Calculations with HSE06@PBE in GPAW 26.7.0 supply the minimum direct gap and electron affinity of the 9 films with (100) faces shown below. These calculations start from structures that had been relaxed with PBEsol.

```json
[
  {"crystal": "Al2GaP3(100)", "crystal structure": "I-4m2", "film": "5.8 Å", "minimum direct gap (eV)": 1.312, "electron affinity (eV)": 4.936},
  {"crystal": "Hf3S2O4(100)", "crystal structure": "–", "film": "8 Å, S at the surface", "minimum direct gap (eV)": 2.648, "electron affinity (eV)": 4.566},
  {"crystal": "NbNO(100)", "crystal structure": "I4_1md", "film": "5.9 Å", "minimum direct gap (eV)": 2.672, "electron affinity (eV)": 4.331},
  {"crystal": "AlGa2In3P6(100)", "crystal structure": "C2", "film": "12.0 Å", "minimum direct gap (eV)": 1.913, "electron affinity (eV)": 3.897},
  {"crystal": "ZnSiO3(100)", "crystal structure": "C2/m", "film": "5.9 Å", "minimum direct gap (eV)": 4.575, "electron affinity (eV)": 3.829},
  {"crystal": "GaIn4P5(100)", "crystal structure": "Imm2", "film": "4.1 Å", "minimum direct gap (eV)": 2.378, "electron affinity (eV)": 3.459},
  {"crystal": "ZrHfO4(100)", "crystal structure": "P2_1", "film": "5.0 Å", "minimum direct gap (eV)": 5.219, "electron affinity (eV)": 3.258},
  {"crystal": "CsInSe3(100)", "crystal structure": "P2_1/c", "film": "8.0 Å", "minimum direct gap (eV)": 2.754, "electron affinity (eV)": 2.563},
  {"crystal": "SiO2(100)", "crystal structure": "I4_1/amd", "film": "5.3 Å", "minimum direct gap (eV)": 6.147, "electron affinity (eV)": 2.281}
]
```

The electron affinity ranges from 2.281 eV for SiO2(100) to 4.936 eV for Al2GaP3(100). Crystals with a larger minimum direct gap tend, on the whole, to have a smaller electron affinity.

The tendency does not hold for Hf3S2O4(100) and AlGa2In3P6(100). With a minimum direct gap of 2.648 eV, Hf3S2O4(100) lies above AlGa2In3P6(100) at 1.913 eV, yet the electron affinity of Hf3S2O4(100) is larger, with 4.566 eV against 3.897 eV. An additional case of this kind is given by NbNO(100) and GaIn4P5(100), for which the larger minimum direct gap belongs to NbNO(100) (2.672 eV, compared with 2.378 eV for GaIn4P5(100)), whereas the electron affinity of NbNO(100) is larger (4.331 eV, compared with 3.459 eV).